Calculated maximum atomic spin moment and gap between filled and empty levels for point defects in crystals that contain germanium

For 8 point defects in crystals that contain germanium, the maximum atomic spin moment and gap between filled and empty levels were calculated with PBE+D3 using SIESTA, and the table gives the results. Before these calculations, all structures had been relaxed with PBE.

```
crystal       crystal structure                                      defect  max. spin moment of an atom (μB)  gap between filled and empty levels (eV)
SiGeS4                      I-4                   B-doped, cell of 30 atoms                              0.15                                     0.000
Ge2SiN4                   I-42d                  Bi-doped, cell of 28 atoms                              0.18                                     0.000
Mg2GeSnO6                    R3  Mg vacancy (site 1 of 2), cell of 39 atoms                              0.33                                     0.030
Mg4SiGeO8                  P3m1                                      25% Ag                              0.42                                     0.000
SiGeO4                     P2/c                Si vacancy, cell of 23 atoms                              0.51                                     0.000
Si5GeN8                      Pm                   C-doped, cell of 28 atoms                              0.55                                     0.444
NaLiSi2Ge2N6                 Cm                                     5.56% C                              0.72                                     0.988
MgGe2O5                      Pc                   N-doped, cell of 32 atoms                              0.81                                     0.883
```

In most pairs, the crystal with the larger gap between filled and empty levels also has the larger maximum atomic spin moment. Compare the Mg vacancy in Mg2GeSnO6 with the Si vacancy in SiGeO4: the gap between filled and empty levels is 0.030 eV against 0.000 eV, while the maximum atomic spin moment is 0.33 μB against 0.51 μB, so the Mg vacancy in Mg2GeSnO6 has the smaller maximum atomic spin moment despite the larger gap between filled and empty levels.